## The distance to the site's neighbours, change in volume per atom and substitution energy of indium-doped crystals that contain sulfur

Here we look at 9 indium-doped crystals that contain sulfur. For each one, the table gives the distance to the site's neighbours, change in volume per atom and substitution energy as calculated with PBE+D3(BJ) using GPAW 26.7.0.

```
crystal,crystal structure,defect,mean distance to neighbours (Å),change in volume (%),substitution energy (eV)
ZrSnS4,P3m1,"In-doped, cell of 24 atoms",2.611,-1.075,0.84
Ga2SeS,P-6m2,"In-doped, cell of 32 atoms",2.592,1.099,0.38
TaWSe2S2,P-6m2,"In-doped, cell of 24 atoms",2.592,2.285,3.95
TiNbSn2S8,P3m1,"In-doped, cell of 36 atoms",2.578,-0.507,0.65
TiMoSeS3,P3m1,"In-doped, cell of 24 atoms",2.574,2.398,3.89
MoSnS4,P-6m2,"In-doped, cell of 24 atoms",2.571,0.001,0.18
W2Mo2Se3S5,Cm,"In-doped, cell of 24 atoms",2.571,3.467,5.08
TaWS4,P-6m2,"In-doped, cell of 24 atoms",2.570,2.098,4.21
WMoS4,R3m,"In-doped, cell of 24 atoms",2.537,2.977,5.49
```

Looking down the column, In-doped W2Mo2Se3S5 has the largest change in volume per atom in the table (3.467 %), while In-doped ZrSnS4 has the smallest (−1.075 %). One trend stands out: when the change in volume per atom is larger, the substitution energy is in most cases higher too. Not every pair follows it. Compare In-doped Ga2SeS and In-doped ZrSnS4: the change in volume per atom of In-doped Ga2SeS is 1.099 %, that of In-doped ZrSnS4 is −1.075 %, but for the substitution energy we find 0.38 eV for In-doped Ga2SeS and 0.84 eV for In-doped ZrSnS4, so the substitution energy of In-doped Ga2SeS is lower. The 3 crystals that contain tin have a mean change in volume per atom of −0.527 %. For the others, the mean is 2.387 %.

A note on the defects: they are neutral, and their energies are for atoms exchanged with the pure elements.